All values in the table were calculated with PBEsol using the unnamed code. They cover the elastic constant C11 and band gap of 16 crystals that contain oxygen.

| crystal | structure | C11 (GPa) | band gap (eV) |
|---|---|---|---|
| SiO2 | P4_12_12 | 52 | 5.571 |
| Ba3In2Cl2O5 | I4/mmm | 137 | 1.653 |
| BaAlBO3F2 | P-62c | 157 | 6.311 |
| Li2TaNbO6 | R3 | 214 | 3.538 |
| YGaO3 | P6_3cm | 233 | 3.055 |
| Ba3Zr2PbO9 | P-3m1 | 258 | 2.937 |
| ZnSnO3 | R-3 | 294 | 1.440 |
| Ba3Zr2HfO9 | P-3m1 | 294 | 3.292 |
| ScInO3 | R3c | 295 | 2.845 |
| Ti2GeSnO6 | P4/mmm | 326 | 1.326 |
| BaCaTi2O6 | Fm-3m | 339 | 1.847 |
| AlInO3 | R3c | 375 | 2.427 |
| BaSrTa2O6 | P4/mmm | 404 | 0.000 |
| NaTaO2 | P6_3/mmc | 411 | 1.358 |
| ZrTi2N2O | I4mm | 441 | 0.000 |
| NbWO4 | I-4m2 | 752 | 0.000 |

Crystals that contain titanium, 3 in total, average 1.058 eV in band gap. The remaining crystals average 2.648 eV. A larger band gap mostly goes with a lower elastic constant C11. Ba3Zr2HfO9 has a larger band gap than Ba3In2Cl2O5, 3.292 eV against 1.653 eV, but a higher elastic constant C11, 294 GPa against 137 GPa. This runs against the trend. A further exception: AlInO3 has the larger band gap (2.427 eV against 1.440 eV for ZnSnO3), yet its elastic constant C11 is higher (375 GPa against 294 GPa).